This table gives calculated values of the band gap, elastic constant C44, shear modulus and volume per atom for 13 crystals of space group P-4m2, with every calculation done in VASP at the PBEsol level.

<table>
<tr><th>crystal</th><th>band gap (eV)</th><th>C44 (GPa)</th><th>shear modulus (GPa)</th><th>volume per atom (Å³)</th></tr>
<tr><td>CsRbMgSe2</td><td>1.294</td><td>10</td><td>9.6</td><td>34.541</td></tr>
<tr><td>AlGa3As2P2</td><td>1.150</td><td>59</td><td>46.2</td><td>21.454</td></tr>
<tr><td>Lu2O3</td><td>1.056</td><td>27</td><td>48.8</td><td>14.520</td></tr>
<tr><td>AlAgTe2</td><td>0.565</td><td>22</td><td>16.3</td><td>29.939</td></tr>
<tr><td>Cd4TeS3</td><td>0.481</td><td>22</td><td>15.9</td><td>26.942</td></tr>
<tr><td>AlB3P4</td><td>0.300</td><td>112</td><td>104.9</td><td>13.500</td></tr>
<tr><td>CdPbP2</td><td>0.000</td><td>33</td><td>23.3</td><td>26.546</td></tr>
<tr><td>In4SbAsP2</td><td>0.000</td><td>34</td><td>26.0</td><td>28.273</td></tr>
<tr><td>Hg4Te3Se</td><td>0.000</td><td>20</td><td>13.6</td><td>33.186</td></tr>
<tr><td>Zr2GaSb3</td><td>0.000</td><td>67</td><td>71.0</td><td>21.915</td></tr>
<tr><td>AlInBi2</td><td>0.000</td><td>23</td><td>17.2</td><td>34.862</td></tr>
<tr><td>InAgSe2</td><td>0.000</td><td>20</td><td>14.3</td><td>27.299</td></tr>
<tr><td>Al2TeC</td><td>0.000</td><td>47</td><td>41.0</td><td>18.646</td></tr>
</table>

There is a tendency in the table for a higher elastic constant C44 to go together with a higher shear modulus, even if not every crystal fits it. In4SbAsP2 does not follow this trend, however: its elastic constant C44 is higher than that of Lu2O3 (34 GPa against 27 GPa), yet its shear modulus, 26.0 GPa, is lower than the 48.8 GPa of Lu2O3. The mean elastic constant C44 of the other crystals is 29 GPa, while the 4 that contain phosphorus reach a mean of 60 GPa. The two ends of the range of elastic constant C44 are AlB3P4, with the highest elastic constant C44 of 112 GPa, and CsRbMgSe2, with the lowest elastic constant C44 of 10 GPa.

The band gaps from PBEsol are usually smaller than the measured band gaps.